### Computed gap between filled and empty levels, maximum shift of a host atom and outward shift of the neighbours for a set of point defects in crystals that contain titanium

For each of 13 point defects in crystals that contain titanium, the gap between filled and empty levels, maximum shift of a host atom and outward shift of the neighbours were calculated using PBEsol as implemented in the unnamed plane-wave code, and the results are collected in the following table.

| crystal | crystal structure | defect | gap between filled and empty levels (eV) | max. shift of a host atom (Å) | mean outward shift of neighbours (Å) |
|---|---|---|---|---|---|
| Zr2HfTiO8 | I-42m | Hf-on-Zr antisite, cell of 48 atoms | 3.5 | 0.01 | -0.008 |
| Ti2Pt2SiGe | R3m | Si vacancy, cell of 23 atoms | 0.0 | 0.08 | 0.068 |
| MgTiO3 | C2/m | O vacancy (5-fold site), cell of 29 atoms | 0.5 | 0.10 | 0.063 |
| Ba2HfTiO6 | Pmm2 | Hf-on-Ti antisite, cell of 40 atoms | 2.5 | 0.14 | 0.067 |
| TiSiC2 | R3m | Si-on-Ti antisite, −1% biaxial strain in the (0001) plane, cell of 64 atoms | 1.2 | 0.14 | -0.103 |
| PbTiO3 | P4mm | Pb-on-Ti antisite, cell of 30 atoms | 1.7 | 0.26 | 0.159 |
| TiO2 | P4_2/mnm | Ti vacancy, −1% biaxial strain in the (001) plane, cell of 47 atoms | 0.0 | 0.40 | 0.169 |
| HfTiTe4 | – | Te vacancy (next to 2 Hf and 1 Ti), sheet, cell of 35 atoms | 0.0 | 0.41 | 0.377 |
| ZrTiSnSe6 | – | Se vacancy (next to 2 Sn and 1 Ti), sheet, cell of 26 atoms | 0.1 | 0.48 | 0.112 |
| ZrTiGe2O8 | C222 | O vacancy (next to 2 Ge, 2 O and 1 Ti), cell of 35 atoms | 1.5 | 0.48 | 0.054 |
| ZrTiO4 | Pmma | Ti vacancy, cell of 47 atoms | 0.0 | 0.49 | 0.258 |
| Ti2SiGeO8 | Immm | O vacancy (next to 1 Ge, 1 Si and 1 Ti), cell of 35 atoms | 0.9 | 0.65 | 0.010 |
| TiSnS4 | Imma | Sn vacancy, cell of 35 atoms | 0.0 | 0.96 | 0.255 |

Across the table, the outward shift of the neighbours is largest for the Te vacancy in HfTiTe4 (0.377 Å) and smallest for the Si-on-Ti antisite in TiSiC2 (-0.103 Å). The gap between filled and empty levels and the outward shift of the neighbours are inversely correlated in this set: a larger gap between filled and empty levels is mostly accompanied by a smaller outward shift of the neighbours. The Pb-on-Ti antisite in PbTiO3 and the O vacancy in MgTiO3 provide a counterexample. The gap between filled and empty levels of the Pb-on-Ti antisite in PbTiO3 is larger (1.7 eV against 0.5 eV), but the outward shift of the neighbours of the Pb-on-Ti antisite in PbTiO3 is larger (0.159 Å against 0.063 Å). A comparison of the Hf-on-Ti antisite in Ba2HfTiO6 with the Si-on-Ti antisite in TiSiC2 gives a further counter-example. Despite its larger gap between filled and empty levels (2.5 eV, against 1.2 eV for the Si-on-Ti antisite in TiSiC2), the Hf-on-Ti antisite in Ba2HfTiO6 shows an outward shift of the neighbours of 0.067 Å, which is larger than the value of -0.103 Å obtained for the Si-on-Ti antisite in TiSiC2. The 3 crystals that contain silicon have a mean outward shift of the neighbours of -0.008 Å, compared with 0.151 Å for the remainder.